For 20 crystals of space group P3m1, the density and volume per atom were calculated with PBE, using VASP 6.6.1. The results are collected in the following table. Unlike the other columns, the mean atomic mass was not calculated but taken from the chemical formula.

| crystal | mean atomic mass (u) | density (g/cm³) | volume per atom (Å³) |
|---|---|---|---|
| CuAgS2 | 58.88 | 4.9 | 20.12 |
| Ta2AlN3 | 71.82 | 9.6 | 12.47 |
| HfMoTe5 | 130.35 | 7.7 | 28.11 |
| Zn2O | 48.92 | 5.8 | 13.99 |
| CaAlBrCl3 | 42.22 | 2.4 | 29.48 |
| GaInPdSe2 | 89.78 | 5.9 | 25.37 |
| Li2BeS2 | 17.40 | 1.8 | 16.40 |
| CdSb2C | 91.99 | 6.2 | 24.72 |
| Ga3As2P | 65.00 | 4.7 | 22.77 |
| AlIn3N2 | 66.58 | 5.7 | 19.28 |
| Ga3In2As3 | 82.95 | 5.3 | 26.04 |
| Ga3B2As | 50.95 | 5.7 | 14.78 |
| Al2BN3 | 17.80 | 3.2 | 9.14 |
| Ga4AsN3 | 49.48 | 5.7 | 14.32 |
| Cd2HgSe3 | 110.39 | 6.1 | 30.18 |
| ScInTeSe | 91.59 | 5.2 | 28.97 |
| Si5GeC6 | 23.76 | 3.7 | 10.78 |
| Ga3P | 60.04 | 4.8 | 20.79 |
| ScB2P3 | 26.58 | 3.2 | 13.72 |
| Cd3TeSe2 | 103.80 | 5.4 | 31.94 |

Among the crystals of the table, Cd3TeSe2 had the largest volume per atom, at 31.94 Å³, and Al2BN3 the smallest, at 9.14 Å³. The mean atomic mass and the volume per atom went largely together: a higher mean atomic mass usually came with a larger volume per atom. This did not hold for Ta2AlN3 and CaAlBrCl3. The mean atomic mass of Ta2AlN3 was higher (71.82 u against 42.22 u), while its volume per atom was smaller (12.47 Å³ against 29.48 Å³). Crystals that contain tellurium, of which there were 3, had a mean volume per atom of 29.67 Å³, compared with 19.08 Å³ for all others.

PBE usually gives volumes slightly larger than measured, and so densities slightly too low.